**Computed values of band gap and mean nearest-neighbour distance for films that contain oxygen**

The table lists the band gap and mean nearest-neighbour distance of 11 films that contain oxygen, calculated with PBE in GPAW.

```
crystal          crystal structure    film  band gap (eV)  mean nearest-neighbour distance (Å)
VGeO4(010)                    Cmmm  12.9 Å          0.000                               1.8713
CuBiTeO(100)                P4/nmm   8.1 Å          0.155                               2.3508
Cu2GeO4(101)                 I-42m   4.1 Å          0.167                               1.8062
InCu3O2(0001)                 R-3m   6.5 Å          0.905                               1.9449
In2O3(0001)                   R-3c   4.9 Å          1.148                               2.0471
TaNO(001)                   P2_1/c   5.2 Å          1.831                               1.9284
Si2SnO6(001)                  C2/c   5.1 Å          1.856                               1.6971
GeO2(001)                 P4_32_12   9.1 Å          1.935                               1.7505
SrMoGeO6(11-20)               P312  10.3 Å          2.161                               1.8769
ZrTiPb2O6(010)                Amm2   8.0 Å          2.540                               2.0218
NaAlO2(010)                 Pna2_1   7.1 Å          3.001                               1.8679
```

The largest band gap in the table belongs to NaAlO2(010), the smallest band gap to VGeO4(010). No tendency connects the mean nearest-neighbour distance with the band gap among these crystals.